Below are the calculated density, band gap and volume per atom of 14 crystals that contain gallium. The calculations used LDA as implemented in CP2K. The mean atomic mass is not a result of the calculations, but follows directly from the chemical formula. With LDA, calculated volumes tend to be slightly smaller than measured, which makes the densities slightly too high.

```
crystal	structure	mean atomic mass (u)	density (g/cm³)	band gap (eV)	volume per atom (Å³)
GaBN2	P3m1	27.1	5.34	3.469	8.433
YAl2GaN4	P3m1	33.6	4.62	1.990	12.073
Ga4InN5	Imm2	46.4	6.44	1.079	11.949
Sc2GaN3	P-3m1	33.6	5.40	0.678	10.334
Al3Ga2In3As8	Pm	72.8	5.01	0.556	24.134
Ga2In2Se3S	P3m1	79.8	5.26	0.346	25.188
GaIn3Se2S2	P3m1	79.5	5.16	0.340	25.584
AlGa2Sb4As	P-4m2	91.0	5.16	0.000	29.316
Ga2SbP	P3m1	73.0	5.14	0.000	23.610
GaSbAs2	Cm	85.3	5.70	0.000	24.872
GaGeSnSb3Te8	Pm	117.7	6.81	0.000	28.704
AlGaPN	I-4m2	35.4	4.65	0.000	12.642
Y6GaPbB2	P4/mmm	83.2	5.91	0.000	23.385
AlGa4In3As8	Pm	78.1	5.37	0.000	24.141
```

The volume per atom ranges from 8.433 Å³ for GaBN2 to 29.316 Å³ for AlGa2Sb4As. Crystals with a larger volume per atom tend to have a higher mean atomic mass as well, though not in every case. The comparison of AlGa4In3As8 with Y6GaPbB2 runs against the tendency: the volume per atom of AlGa4In3As8 is larger (24.141 Å³ against 23.385 Å³), whereas its mean atomic mass is lower (78.1 u against 83.2 u). Averaged over the 5 crystals that contain nitrogen, the volume per atom is 11.086 Å³, while the remaining crystals average 25.437 Å³.